### Calculated mean nearest-neighbour distance and surface energy of films with (11-20) faces

For 12 films with (11-20) faces, the table gives the mean nearest-neighbour distance and surface energy as calculated with Stillinger-Weber in LAMMPS 22 Jul 2025.

```
crystal              crystal structure    film  mean nearest-neighbour distance (Å)  surface energy (J/m²)
CdZnS2(11-20)                      R3m   7.9 Å                                 2.39                    1.0
ZnCd3Se2S2(11-20)                  R3m  10.3 Å                                 2.49                    0.8
ZnCd2S3(11-20)                    P3m1   8.1 Å                                 2.43                    1.0
Cd4Te2SeS(11-20)                   R3m  11.0 Å                                 2.65                    0.6
GaN(11-20)                    wurtzite  11.1 Å                                 1.95                    2.4
ZnCd2TeSe2(11-20)                 P3m1   8.8 Å                                 2.57                    0.8
ZnCdSe2(11-20)                    P3m1   6.2 Å                                 2.49                    0.8
CdS(11-20)                    wurtzite  10.3 Å                                 2.53                    0.9
Cd5Te4S(11-20)                     R3m   9.0 Å                                 2.72                    0.6
Zn3Cd2Te3Se2(11-20)                R3m   8.7 Å                                 2.58                    0.7
Zn2SeS(11-20)                      R3m   7.8 Å                                 2.38                    1.0
ZnCdTeSe(11-20)                    R3m   6.6 Å                                 2.55                    0.7
```

The surface energy tends to fall as the mean nearest-neighbour distance rises. CdS(11-20) and ZnCd3Se2S2(11-20) run against this tendency. CdS(11-20) has the larger mean nearest-neighbour distance, 2.53 Å against 2.49 Å, but its surface energy, 0.9 J/m², is higher than the 0.8 J/m² of ZnCd3Se2S2(11-20). The mean nearest-neighbour distance ranges from 1.95 Å for GaN(11-20) to 2.72 Å for Cd5Te4S(11-20).